Table of films that contain nitrogen with mean nearest-neighbour distance and surface energy

Below are 13 films that contain nitrogen. The columns give their mean nearest-neighbour distance and surface energy. These values come from PET-OMAD-S calculations in UPET 0.3.1.

| crystal | crystal structure | film | mean nearest-neighbour distance (Å) | surface energy (J/m²) |
|---|---|---|---|---|
| Zr2CN(11-20) | R-3m | 6.5 Å | 2.13 | 3.12 |
| Mg2SiSnN4(100) | I-4 | 11.8 Å | 1.87 | 2.90 |
| Nb2CN(11-20) | P-6m2 | 8.9 Å | 2.14 | 2.72 |
| Sc3In2N5(100) | C2/m | 13.8 Å | 2.18 | 2.44 |
| GaAlN2(11-20) | P3m1 | 6.3 Å | 1.84 | 2.06 |
| ScGaN2(11-20) | R-3m | 6.2 Å | 1.98 | 2.06 |
| Ta3N5(001) | Cmcm | 10.3 Å | 1.95 | 1.94 |
| InN(110) | rock salt | 10.0 Å | 2.25 | 1.65 |
| Hf2NbN3(001) | Cmcm | 4.5 Å | 2.16 | 1.21 |
| ZrWN2(11-20) | P-6m2 | 5.5 Å | 2.11 | 1.06 |
| BaN2(010) | C2/c | 6.5 Å | 1.69 | 0.56 |
| In2PN(11-20) | R3m | 3.8 Å | 2.17 | 0.53 |
| AlInSbN(11-20) | R3m | 5.9 Å | 2.10 | 0.50 |

Knowing the surface energy does not help to predict the mean nearest-neighbour distance for these crystals. The largest mean nearest-neighbour distance belongs to InN(110), with 2.25 Å. The smallest belongs to BaN2(010), with 1.69 Å.